## A table of surface energy and mean nearest-neighbour distance for films with (001) faces

For 12 films with (001) faces, surface energy and mean nearest-neighbour distance were computed with LAMMPS at the MEAM level and are collected below.

| crystal | crystal structure | film | surface energy (J/m²) | mean nearest-neighbour distance (Å) |
|---|---|---|---|---|
| Ir(001) | fcc | 15.3 Å | 2.907 | 2.715 |
| Fe(001) | Fd-3m | 7.7 Å | 2.362 | 2.408 |
| MnFe2Co2(001) | C2/m | 8.9 Å | 2.176 | 2.395 |
| FeNi2(001) | I4/mmm | 5.3 Å | 2.116 | 2.474 |
| Ni3Pd2(001) | C2/m | 5.5 Å | 1.723 | 2.475 |
| AlCo(001) | P2_13 | 6.8 Å | 1.681 | 2.325 |
| AlPt(001) | P2_13 | 9.7 Å | 1.403 | 2.498 |
| CoCu2(001) | I4/mmm | 16.5 Å | 1.394 | 2.515 |
| NiCu2(001) | I4/mmm | 10.6 Å | 1.394 | 2.507 |
| Al(001) | fcc | 8.0 Å | 0.848 | 2.860 |
| Mg(001) | fcc | 6.8 Å | 0.799 | 3.180 |
| MgAl(001) | Fd-3m | 4.2 Å | 0.725 | 2.863 |

Among all entries, Ir(001) has the highest surface energy at 2.907 J/m², while MgAl(001) has the lowest at 0.725 J/m². The data show a tendency for mean nearest-neighbour distance to be smaller where surface energy is higher. Compared with AlCo(001), Ir(001) has a higher surface energy (2.907 J/m² versus 1.681 J/m²) and yet a larger mean nearest-neighbour distance (2.715 Å versus 2.325 Å). On average, surface energy is 2.218 J/m² for the 3 crystals that contain iron and 1.430 J/m² for the rest.